For 17 crystals that contain oxygen I ran WC calculations in FLEUR MaX-R8.1. The table shows the resulting effective electron mass and minimum direct gap. For the structures I used PBEsol relaxations done in advance, with a different method from the one used here. The mean atomic mass isn't a calculated result. It follows directly from the formula.

| crystal | structure | mean atomic mass (u) | electron mass (mₑ) | minimum direct gap (eV) |
|---|---|---|---|---|
| ZnO | zinc blende | 40.69 | 0.116 | 0.6 |
| K2O | rutile | 31.40 | 0.386 | 0.8 |
| GaInCu2O4 | P-3m1 | 46.95 | 0.471 | 1.0 |
| MgZn5O6 | Cm | 37.27 | 0.182 | 1.1 |
| Lu2GaInO6 | P-3m1 | 63.05 | 0.221 | 1.1 |
| HfGeO4 | Cmmm | 52.52 | 0.338 | 1.6 |
| CaMoPb2O6 | Fm-3m | 64.64 | 0.692 | 1.8 |
| AlInO3 | Imma | 37.96 | 0.277 | 1.9 |
| BaSrTi2O6 | Amm2 | 41.67 | 0.568 | 2.0 |
| CaTiO3 | cubic perovskite | 27.19 | 0.540 | 2.3 |
| AlInO3 | C2/m | 37.96 | 0.287 | 2.6 |
| LaScO3 | P2/m | 46.37 | 1.291 | 3.1 |
| Si3SnO8 | Immm | 27.58 | 0.346 | 3.5 |
| Ba2TaAlO6 | Fm-3m | 57.86 | 0.842 | 3.7 |
| KYO2 | R-3m | 40.00 | 0.685 | 4.2 |
| LaYO3 | P3m1 | 55.16 | 0.985 | 4.3 |
| LaYAl2O6 | R32 | 37.78 | 1.297 | 4.6 |

I get the largest minimum direct gap for LaYAl2O6, 4.6 eV, and the smallest minimum direct gap for ZnO, 0.6 eV. Crystals with a larger minimum direct gap mostly have a larger effective electron mass as well, though not in every case. One case that doesn't fit is Si3SnO8 compared with CaMoPb2O6. The minimum direct gap of Si3SnO8 is 3.5 eV and that of CaMoPb2O6 is 1.8 eV, but the effective electron mass of Si3SnO8 (0.346 mₑ) is smaller than the 0.692 mₑ of CaMoPb2O6. I also see this with AlInO3 (Imma) compared to GaInCu2O4. The minimum direct gap of AlInO3 (Imma) is larger, 1.9 eV against 1.0 eV, while its effective electron mass is smaller, 0.277 mₑ against 0.471 mₑ. Taking only the 3 crystals that contain yttrium, the average minimum direct gap is 4.4 eV. The remaining crystals average 1.9 eV.